# Calculated mean nearest-neighbour distance and density for crystals that contain sulfur

We calculated the mean nearest-neighbour distance and density for 15 crystals that contain sulfur, using PET-OMAD-S in UPET, and collected the results in the table that follows. The mean atomic mass is just the formula worked out, not something the calculations produce.

| crystal | mean nearest-neighbour distance (Å) | density (g/cm³) | mean atomic mass (u) |
|---|---|---|---|
| Zn4Se3S (P4/mmm) | 2.55 | 6.2 | 66.3 |
| MgZn2HgS4 (Pm) | 2.36 | 4.7 | 60.5 |
| Na8SO3 (Pm-3m) | 2.49 | 2.2 | 22.0 |
| ZnS (R3m) | 2.32 | 4.2 | 48.7 |
| AgHgAsS3 (Cc) | 2.35 | 6.2 | 79.9 |
| YAuS2 (P3m1) | 2.56 | 6.2 | 87.5 |
| Na6CS (Pmmm) | 2.59 | 1.4 | 22.8 |
| ZnCuAgSnS4 (I-4) | 2.32 | 4.8 | 60.5 |
| La2SO6 (C2/c) | 1.88 | 5.2 | 45.1 |
| CdCu2SnS4 (I-42m) | 2.33 | 4.9 | 60.8 |
| InAgS2 (P3m1) | 2.45 | 4.9 | 71.7 |
| Ga2Tl2TeSeS2 (Pma2) | 2.58 | 6.7 | 102.4 |
| Pb4Te3S (Pm-3m) | 3.17 | 8.1 | 155.5 |
| SrPbS2 (P4/mmm) | 2.96 | 5.7 | 89.7 |
| NiS (rock salt) | 2.32 | 6.0 | 45.4 |

Pb4Te3S comes out with the highest density in the table, 8.1 g/cm³, while Na6CS has the lowest, 1.4 g/cm³. Looking across the table, a higher density tends to come with a higher mean atomic mass. Compare La2SO6 with MgZn2HgS4. The density is higher for La2SO6 (5.2 g/cm³ against 4.7 g/cm³), but the mean atomic mass of La2SO6 is lower (45.1 u against 60.5 u). Although the atoms in MgZn2HgS4 are heavier than those in La2SO6, the volume per atom is 21.43 Å³ against 14.42 Å³, and that extra room is what makes MgZn2HgS4 the less dense crystal. We see the same kind of exception again with NiS and CdCu2SnS4. Here NiS has the higher density, 6.0 g/cm³ against 4.9 g/cm³ for CdCu2SnS4, so you might expect its mean atomic mass to follow, but the mean atomic mass of NiS is lower, at 45.4 u compared with 60.8 u. You might expect the heavier atoms of CdCu2SnS4 to make it the denser of the two, but each atom there occupies 20.69 Å³, compared with 12.55 Å³ in NiS, and that is why CdCu2SnS4 comes out less dense.